This table collects WC results for the net spin moments per atom of 8 crystals of space group I4/mmm that contain oxygen. I performed the calculations with FLEUR MaX-R8.1. All structures were relaxed with PBEsol prior to the calculations reported here. The column of mean atomic masses reflects only the composition given by each formula, not the calculations.

| crystal | net moment per atom (μB) | mean atomic mass (u) |
|---|---|---|
| Gd2TeO2 | 2.80 | 94.82 |
| Gd2SeO2 | 2.80 | 85.09 |
| Gd2SO2 | 2.80 | 75.71 |
| Gd2CuO4 | 2.00 | 63.15 |
| Sm2CuO4 | 1.40 | 61.18 |
| Pr2CuO4 | 0.50 | 58.48 |
| La2CoO4 | 0.31 | 57.25 |
| ZrTiNb2O8 | 0.04 | 37.74 |

Crystals with a larger net spin moment per atom tend to have a higher mean atomic mass as well. The 4 crystals that contain gadolinium have a mean net spin moment per atom of 2.60 μB, against 0.56 μB for the rest.